### Table of density, lattice parameter c and volume per atom for crystals of space group P4/nmm

I ran optPBE-vdW calculations in VASP 6.6.1 for 7 crystals of space group P4/nmm, and the table collects their density, lattice parameter c and volume per atom.

| crystal | density (g/cm³) | c (Å) | volume per atom (Å³) |
|---|---|---|---|
| La2PN | 5.476 | 9.04 | 24.47 |
| La2AsN | 6.019 | 9.17 | 25.30 |
| TiNbCu | 7.156 | 9.03 | 15.80 |
| La2BiN | 7.391 | 9.56 | 28.13 |
| TiCuMo | 7.726 | 8.89 | 14.86 |
| TiTaCu | 10.192 | 9.09 | 15.88 |
| TiCuW | 10.920 | 8.91 | 14.97 |

Crystals with a larger lattice parameter c mostly have a larger volume per atom as well, though not in every case. One case against the trend: for TiTaCu the lattice parameter c is 9.09 Å and the volume per atom is 15.88 Å³, for La2PN the lattice parameter c is 9.04 Å and the volume per atom is 24.47 Å³. The larger lattice parameter c here comes with the smaller volume per atom. La2PN and TiNbCu have nearly the same lattice parameter c (9.04 Å and 9.03 Å), but clearly different volumes per atom (24.47 Å³ and 15.80 Å³).